**Survey of films that contain tungsten with respect to mean nearest-neighbour distance and work function**

The table below lists the mean nearest-neighbour distance and work function of 18 films that contain tungsten, calculated with LDA in the unnamed code.

```
crystal	crystal structure	film	mean nearest-neighbour distance (Å)	work function (eV)
WB(110)	I4_1/amd	6.6 Å	1.99	4.93
NbWCN(010)	Cm	8.7 Å	2.10	4.53
TaW(100)	Cmmm	11.1 Å	2.67	4.31
Ta5W7Mo2(100)	–	11 Å, Mo at the surface	2.66	4.38
TiWC2(11-20)	R-3m	6.0 Å	2.04	4.50
WMo2C3(11-20)	P-6m2	5.8 Å	2.07	4.69
HfWN2(11-20)	P-6m2	8.7 Å	2.10	4.45
WMo2(10-10)	CdI2 type	11.5 Å	2.59	4.38
CoRe2W(10-10)	–	9 Å, W at the surface	2.58	4.79
WMoSi4(100)	Cmmm	11.2 Å	2.52	4.51
WSiGe(010)	Cmmm	15.9 Å	2.57	4.57
Ti5WC6(100)	C2/m	12.8 Å	2.08	4.35
WMoN2(11-20)	P3m1	5.6 Å	2.05	4.62
Ti2Ta3WSi6(100)	–	10 Å, W at the surface	2.51	4.55
WN(10-10)	wurtzite	7.5 Å	1.95	4.65
TiW(100)	Cmmm	6.3 Å	2.59	4.06
Ti2Ta5W7(100)	–	11 Å, Ti at the surface	2.67	4.04
Ta5Nb2W7(100)	–	11 Å, Nb at the surface	2.68	4.22
```

A larger work function mostly goes together with a smaller mean nearest-neighbour distance in this table. Not every pair follows the trend, however. CoRe2W(10-10) has a larger work function than TiWC2(11-20), with 4.79 eV compared with 4.50 eV, but its mean nearest-neighbour distance of 2.58 Å is larger than the 2.04 Å of TiWC2(11-20). The largest work function in the table belongs to WB(110) (4.93 eV), the smallest to Ti2Ta5W7(100) (4.04 eV).